### Volume per atom, minimum optical phonon frequency and maximum zone-centre phonon frequency without LO shift of crystals of space group Immm

What follows are calculated volume per atom, minimum optical phonon frequency and maximum zone-centre phonon frequency without LO shift for 21 crystals of space group Immm. I did the calculations in UPET at the PET-MAD-S 1.6 level.

```
crystal     volume per atom (Å³)  min. optical phonon at Γ (cm⁻¹)  max. phonon at Γ, no LO shift (cm⁻¹)
Sn3TeSe2                    29.1                           -67.21                                114.84
GaIn2Te2Se                  27.1                           -82.41                                134.17
Pb5Se4S                     29.0                           -45.81                                183.25
MgPb2SeS2                   24.6                            48.79                                218.08
Al2CuAg2                    15.4                            68.28                                280.92
Ba3Al2Pb2                   36.9                            37.08                                352.83
AlRu3                       13.5                            20.61                                389.25
ZnSn2F6                     15.3                          -104.82                                441.09
Li3Ag2F5                    10.6                          -103.67                                540.34
YSc2N3                      12.5                           183.18                                542.45
ZrNb4N5                     11.1                          -117.66                                564.50
Ti3V2N5                      9.2                           -85.79                                581.62
ScTi2N3                     10.1                           224.65                                586.45
HfNb4N5                     11.0                           -85.03                                598.02
Hf3CN2                      11.9                           120.65                                598.15
HfTa2C3                     11.5                            98.13                                604.73
TiNb4N5                     10.5                           -34.12                                612.13
ZrMo4N5                     10.6                          -247.14                                627.37
Hf2NbCN2                    11.6                           123.56                                638.79
HfTi2CN2                    10.5                           164.22                                678.97
Sc2Ga2InN5                  10.9                          -237.06                                690.22
```

The volume per atom ranges from 9.2 Å³ for Ti3V2N5 up to 36.9 Å³ for Ba3Al2Pb2. There is a loose tendency for crystals with a higher maximum zone-centre phonon frequency without LO shift to have a smaller volume per atom. One case that goes against this is Hf2NbCN2 and Ti3V2N5: Hf2NbCN2 has the higher maximum zone-centre phonon frequency without LO shift of the two (638.79 cm⁻¹ against 581.62 cm⁻¹), yet its volume per atom of 11.6 Å³ is larger than the 9.2 Å³ of Ti3V2N5.

I should explain the minus signs in the phonon table. Each one marks an imaginary frequency, which means the structure would not stay in this form.